### Exercise: volume per atom, formation energy, density of states near the Fermi level and density of crystals that contain sulfur

The volume per atom, formation energy, density of states near the Fermi level and density of 14 crystals that contain sulfur are given below. These values come from calculations with PBE+D3(BJ) in GPAW 26.7.0.

| crystal | volume per atom (Å³) | formation energy (eV/atom) | DOS within 0.2 eV of the Fermi level (states/eV per atom) | density (g/cm³) |
|---|---|---|---|---|
| ZnSiCS (R3m) | 15.4 | 0.258 | 0.2 | 3.7 |
| Nb2AsPS6 (Cm) | 19.6 | -0.594 | 0.4 | 4.1 |
| GaS (NiAs type) | 17.8 | -0.523 | 0.3 | 4.7 |
| NiS (P4/nmm) | 15.6 | -0.362 | 1.1 | 4.8 |
| CuS (Pmmn) | 15.3 | -0.009 | 0.6 | 5.2 |
| NbVSe2S2 (P3m1) | 18.9 | -0.923 | 0.6 | 5.3 |
| TiVSe3S (Pm) | 19.0 | -0.964 | 0.5 | 5.4 |
| TaSnS4 (P2/m) | 21.3 | -0.807 | 0.4 | 5.6 |
| ZrV2Se5S (P3m1) | 20.2 | -0.920 | 0.4 | 5.7 |
| TaSn2Se3S3 (P3m1) | 22.4 | -0.578 | 0.2 | 6.2 |
| ReSnSeS3 (P3m1) | 20.2 | -0.204 | 0.5 | 6.6 |
| Hf2TaSe3S3 (P3m1) | 21.8 | -1.310 | 0.3 | 7.4 |
| TaWSe2S2 (C2/m) | 19.2 | -0.732 | 0.5 | 8.5 |
| PtTeS (P-6m2) | 20.5 | -0.006 | 0.6 | 9.6 |

The highest density in the table belongs to PtTeS, at 9.6 g/cm³. The lowest belongs to ZnSiCS, at 3.7 g/cm³. The density and the volume per atom go roughly hand in hand here. A higher density generally comes with a larger volume per atom. TaWSe2S2 and TaSnS4 run against this tendency. Although TaWSe2S2 has the higher density (8.5 g/cm³, compared with 5.6 g/cm³ for TaSnS4), its volume per atom of 19.2 Å³ is smaller than the 21.3 Å³ of TaSnS4. We find the same kind of exception for CuS and Nb2AsPS6. Here CuS has the higher density, 5.2 g/cm³ compared with 4.1 g/cm³. Its volume per atom should then follow the tendency. Instead, the volume per atom of CuS is smaller, at 15.3 Å³ compared with 19.6 Å³ for Nb2AsPS6. To find the density, divide the mean atomic mass by the volume per atom. Take the mass in u and the volume in Å³. Then multiply by 1.6605 to obtain g/cm³.